This page collects elastic constant C12 and maximum zone-centre phonon frequency without LO shift for 6 crystals of space group R3 that contain phosphorus. All values come from PET-MAD-S 1.6 calculations in UPET.

```
crystal	C12 (GPa)	max. phonon at Γ, no LO shift (cm⁻¹)
InB2P3	56	752.66
Ga2In2P3F3	45	418.65
K6NbPSe8	18	414.22
Al7As6P	43	404.17
Ga7As3P4	41	358.92
Ga7As6P	37	336.47
```

Of all crystals in the table, InB2P3 has the highest maximum zone-centre phonon frequency without LO shift (752.66 cm⁻¹) and Ga7As6P the lowest (336.47 cm⁻¹). Most crystals that have a higher elastic constant C12 also show a higher maximum zone-centre phonon frequency without LO shift.

One departure is seen for Ga7As3P4, whose elastic constant C12 of 41 GPa is higher than the 18 GPa of K6NbPSe8, while its maximum zone-centre phonon frequency without LO shift of 358.92 cm⁻¹ is lower than the 414.22 cm⁻¹ of K6NbPSe8. On average, the maximum zone-centre phonon frequency without LO shift comes to 366.52 cm⁻¹ for the 3 crystals that contain arsenic and to 528.51 cm⁻¹ for the rest.